Work function and density of states near the Fermi level across films that contain aluminium

Calculations with r2SCAN in GPAW supplied the work function and density of states near the Fermi level for the 17 films that contain aluminium listed here. Before these calculations, the structures were relaxed with a different method, PBEsol.

| crystal | crystal structure | film | work function (eV) | DOS within 0.2 eV of the Fermi level (states/eV per atom) |
|---|---|---|---|---|
| AlAu2(001) | I4/mmm | 17.5 Å | 4.9 | 0.24 |
| Ba3Al2Si2(010) | Immm | 12.5 Å | 3.1 | 0.60 |
| TiAl3(100) | I4/mmm | 9.5 Å | 4.4 | 0.63 |
| ZnAlPt6(111) | – | 9 Å, Al at the surface | 5.2 | 0.79 |
| AlRu(110) | CsCl type | 4.2 Å | 4.7 | 1.33 |
| ZnAl4Pd(11-20) | R-3m | 4.2 Å | 4.5 | 0.45 |
| TiAl3CuPt(010) | Amm2 | 3.7 Å | 4.0 | 0.63 |
| TiTaAl2(110) | Pmmm | 4.6 Å | 4.7 | 1.15 |
| Al2Cu3(001) | – | 8 Å, Al at the surface | 4.4 | 0.32 |
| AlB2(11-20) | P6/mmm | 10.5 Å | 4.8 | 0.16 |
| Al3In2(110) | – | 7 Å, In at the surface | 4.0 | 0.48 |
| Ti2Al3Ir(010) | – | 12 Å, Ir at the surface | 4.2 | 0.68 |
| Al2NiCu(110) | P4/mmm | 8.2 Å | 4.8 | 0.35 |
| AlCuTe2(11-20) | R-3m | 5.9 Å | 4.5 | 0.37 |
| ScVAl2(110) | Pmmm | 9.1 Å | 3.9 | 1.05 |
| AlCu(11-20) | R-3m | 9.6 Å | 4.4 | 0.35 |
| TaAlRu2(110) | P4/mmm | 6.5 Å | 4.7 | 0.66 |

Among these crystals, AlRu(110) has the highest density of states near the Fermi level, at 1.33 states/eV per atom, and AlB2(11-20) the lowest, at 0.16 states/eV per atom. The density of states near the Fermi level does not appear to follow the work function in any recognisable way here.